The defect formation energy and maximum shift of a host atom of 12 point defects in crystals that contain germanium were computed at the SevenNet-l3i5+D3(BJ) level with SevenNet. The table below collects the results.

```
crystal    crystal structure                                                                 defect  defect formation energy (eV)  max. shift of a host atom (Å)
TiPtGe                 I-4m2  Ge vacancy, +0.8% biaxial strain in the (001) plane, cell of 23 atoms                           2.8                            0.1
SiGe5N8                   Pm                      Si-on-Ge antisite (site 1 of 5), cell of 28 atoms                          −2.4                            0.1
GeSnO4                  Cmmm                                           Sn vacancy, cell of 23 atoms                          11.1                            0.2
Mg2GeSnN4                 Pc                                           Ge vacancy, cell of 31 atoms                           9.8                            0.2
Si2GeN4               P2_1/m                                           Ge vacancy, cell of 27 atoms                           9.0                            0.3
GeSn3O8                 P2/m                                      Li interstitial, cell of 25 atoms                          −1.1                            0.3
Ru2SiGe                 P2_1                                       C interstitial, cell of 33 atoms                           2.4                            0.4
Zr2SiGeO8                I-4                             Zr vacancy (site 1 of 2), cell of 23 atoms                          16.6                            0.5
ZrHf2GeO8              I-42m                                      Hf interstitial, cell of 25 atoms                           3.2                            0.9
SrAlGeH                 P3m1                                           Al vacancy, cell of 35 atoms                           1.0                            1.0
GePbO4                  Cmmm                              O vacancy (4-fold site), cell of 23 atoms                           1.2                            1.8
Si2GeO6                   C2                                      Si interstitial, cell of 37 atoms                           1.6                            2.0
```

Comparing maximum shift of a host atom with defect formation energy for these crystals gave no clear tendency in either direction. Averaged over the 3 crystals that contain nitrogen, the maximum shift of a host atom was 0.2 Å. For the remaining crystals the mean was 0.8 Å. Defect energies were given for neutral defects, with atoms exchanged with the pure elements.